## Calculated work function and density of states near the Fermi level for films with (0001) faces

The values of work function and density of states near the Fermi level below were calculated, not measured. They cover 10 films with (0001) faces and were obtained with LDA in GPAW. Before these calculations, the structures had been relaxed with PBEsol.

```json
[
  {"crystal": "Lu(0001)", "crystal structure": "hcp", "film": "10.7 Å", "work function (eV)": 3.6, "DOS within 0.2 eV of the Fermi level (states/eV per atom)": 2.103},
  {"crystal": "Ni(0001)", "crystal structure": "–", "film": "12 Å, Ni at the surface", "work function (eV)": 5.5, "DOS within 0.2 eV of the Fermi level (states/eV per atom)": 2.004},
  {"crystal": "TaCo3(0001)", "crystal structure": "R-3m", "film": "16.4 Å", "work function (eV)": 5.3, "DOS within 0.2 eV of the Fermi level (states/eV per atom)": 1.271},
  {"crystal": "Pb(0001)", "crystal structure": "–", "film": "15 Å, Pb at the surface", "work function (eV)": 4.1, "DOS within 0.2 eV of the Fermi level (states/eV per atom)": 0.663},
  {"crystal": "Sn2Pb3(0001)", "crystal structure": "–", "film": "15 Å, Sn at the surface", "work function (eV)": 4.2, "DOS within 0.2 eV of the Fermi level (states/eV per atom)": 0.649},
  {"crystal": "Pt2Sn3(0001)", "crystal structure": "P6_3/mmc", "film": "13.0 Å", "work function (eV)": 4.2, "DOS within 0.2 eV of the Fermi level (states/eV per atom)": 0.436},
  {"crystal": "Ga2InAu2(0001)", "crystal structure": "–", "film": "13 Å, Ga at the surface", "work function (eV)": 4.4, "DOS within 0.2 eV of the Fermi level (states/eV per atom)": 0.355},
  {"crystal": "Mg3Sn(0001)", "crystal structure": "–", "film": "10 Å, Mg at the surface", "work function (eV)": 3.8, "DOS within 0.2 eV of the Fermi level (states/eV per atom)": 0.349},
  {"crystal": "Li5In4(0001)", "crystal structure": "P-3m1", "film": "8.8 Å", "work function (eV)": 3.1, "DOS within 0.2 eV of the Fermi level (states/eV per atom)": 0.280},
  {"crystal": "Sb(0001)", "crystal structure": "–", "film": "15 Å, Sb at the surface", "work function (eV)": 4.5, "DOS within 0.2 eV of the Fermi level (states/eV per atom)": 0.115}
]
```

Knowing the work function of a crystal here says little about its density of states near the Fermi level.